A look at net spin moments per atom in crystals that contain oxygen

Calculations with optB86b-vdW in VASP give the net spin moments per atom of 8 crystals that contain oxygen, collected in the table below. The structures themselves come from an earlier relaxation with PBEsol. The mean atomic mass is not a result of the calculations. It follows directly from the chemical formula.

\begin{tabular}{lrr}
\hline
crystal & net moment per atom (μB) & mean atomic mass (u) \\
\hline
Ta2AlRuPb4O12 (I4/mmm) & 0.050 & 75.5 \\
HfVO4 (Pmc2\_1) & 0.166 & 48.9 \\
Sr2NbRuO6 (I4/m) & 0.099 & 46.5 \\
NaRuO2 (R-3m) & 0.249 & 39.0 \\
NbVO4 (Cmmm) & 0.000 & 34.6 \\
Fe2CoO4 (spinel) & 0.714 & 33.5 \\
Na3MnAsCO7 (P2\_1/m) & 0.385 & 24.8 \\
Na6Mn2AsPC2O14 (Pm) & 0.385 & 23.1 \\
\hline
\end{tabular}

Looking at net spin moment per atom alone, Fe2CoO4 leads with 0.714 μB, and NbVO4 trails with 0.000 μB. Where the mean atomic mass is higher, the net spin moment per atom is mostly smaller. The tendency has exceptions, among them HfVO4 and NbVO4. Although the mean atomic mass of HfVO4 is higher, at 48.9 u against 34.6 u, its net spin moment per atom is larger: 0.166 μB against 0.000 μB. Among the 3 crystals that contain ruthenium, the mean net spin moment per atom is 0.133 μB. For all the others it is 0.330 μB.